Table of computed formation energies for crystals that contain carbon

We compute the formation energies of 19 crystals that contain carbon with PBEsol, using CP2K, and collect the results in the table below. The mean atomic mass does not come from the calculations but follows directly from the formula.

```
crystal	structure	formation energy (eV/atom)	mean atomic mass (u)
ZrSi2C3	P3m1	-0.0200	31
Ta3Si4Ge2C5	Cm	0.0677	61
Si5SnPbC5	P3m1	0.2796	44
TiNbC	P3m1	-0.5910	51
TaNbC2	C2/c	-0.6974	74
Si15C	Amm2	0.0971	27
PtSi5SnC5	P3m1	0.0896	43
HfSi5SnC5	P3m1	0.1946	41
ZrTi2WC4	R-3m	-0.7139	52
ZrHf3Si4C8	Cm	-0.0901	52
HfTa2C3	I4/mmm	-0.8834	96
Ta6CN2	C2/m	-0.9412	125
HfTa2NbC4	Pmm2	-0.8284	85
NbSiC2	P6_3mc	0.1475	36
Zr3Hf3SiC2N3	Cm	-1.3371	75
TaC	P6_3mc	-0.1127	96
TaNbMo2C2	P3m1	-0.4156	82
Nb2CN	Pmmm	-0.9154	53
Hf8C3N3	C2/m	-1.3628	108
```

The formation energy and the mean atomic mass run in opposite directions: where the formation energy is higher, the mean atomic mass is usually lower. One exception is TaC: its formation energy is higher than that of Nb2CN (−0.1127 eV/atom against −0.9154 eV/atom), yet its mean atomic mass is higher (96 u against 53 u).

Calculations of this kind leave open whether each of these crystals can be synthesised. Some of them exist only as computed structures.